Values of density of states near the Fermi level and work function for films with (111) faces

The table lists 8 films with (111) faces together with their density of states near the Fermi level and work function. All values were calculated with LDA in Quantum ESPRESSO 7.5. A different method, PBE, was used to relax the structures first.

```
crystal     crystal structure                     film  DOS within 0.2 eV of the Fermi level (states/eV per atom)  work function (eV)
LiZn(111)               Fd-3m                    3.6 Å                                                       0.50               3.096
Ta(111)                     –  10 Å, Ta at the surface                                                       1.26               4.123
NiSi2(111)           fluorite                   15.7 Å                                                       0.33               4.793
CoSi2(111)           fluorite                   15.5 Å                                                       0.48               5.275
Ru(111)                   fcc                   17.6 Å                                                       1.23               5.329
Ir2P(111)        antifluorite                   19.4 Å                                                       0.38               5.334
CuAu(111)                   –   8 Å, Au at the surface                                                       0.28               5.375
Au(111)                   fcc                   21.6 Å                                                       0.31               5.604
```

Ta(111) has the highest density of states near the Fermi level in the table, 1.26 states/eV per atom. At the other end, CuAu(111) has the lowest density of states near the Fermi level, 0.28 states/eV per atom. The density of states near the Fermi level and the work function tend to move in opposite directions. A crystal with a higher density of states near the Fermi level usually has a smaller work function. Ru(111) and NiSi2(111) go against this tendency. Ru(111) has the higher density of states near the Fermi level of the two (1.23 states/eV per atom and 0.33 states/eV per atom), but its work function of 5.329 eV is larger than that of NiSi2(111), which is 4.793 eV.